# Films that contain nitrogen, calculated band gap, ionisation energy and electron affinity

For 9 films that contain nitrogen, band gap, ionisation energy and electron affinity were calculated with PBEsol+D3, using GPAW. Structures had been relaxed with PBEsol before these calculations.

```
crystal         crystal structure                    film  band gap (eV)  ionisation energy (eV)  electron affinity (eV)
MgZnNF(11-20)               P-6m2                   3.5 Å            2.4                   5.227                    2.80
Al5GaN6(10-10)               P31m                  14.1 Å            3.0                   5.918                    2.93
Al4As3N(10-10)                  –  14 Å, N at the surface            0.9                   4.826                    3.92
GaN(110)              zinc blende                   7.9 Å            1.6                   5.824                    4.21
ZnGeN2(010)                Pna2_1                   9.6 Å            1.7                   6.111                    4.44
AlGaInN3(001)                P2_1                   9.8 Å            1.7                   6.166                    4.51
AlGaAsN(11-20)               P3m1                   5.3 Å            0.5                   5.102                    4.61
Ge2SiN4(010)               P2_1/m                   7.6 Å            1.0                   5.909                    4.88
Ge3N4(0001)                P6_3/m                   4.6 Å            0.5                   6.043                    5.58
```

A smaller band gap is mostly found in crystals whose electron affinity is larger. AlGaInN3(001) does not fit this trend. Its electron affinity is larger than that of Al4As3N(10-10) (4.51 eV against 3.92 eV), yet its band gap is larger (1.7 eV against 0.9 eV).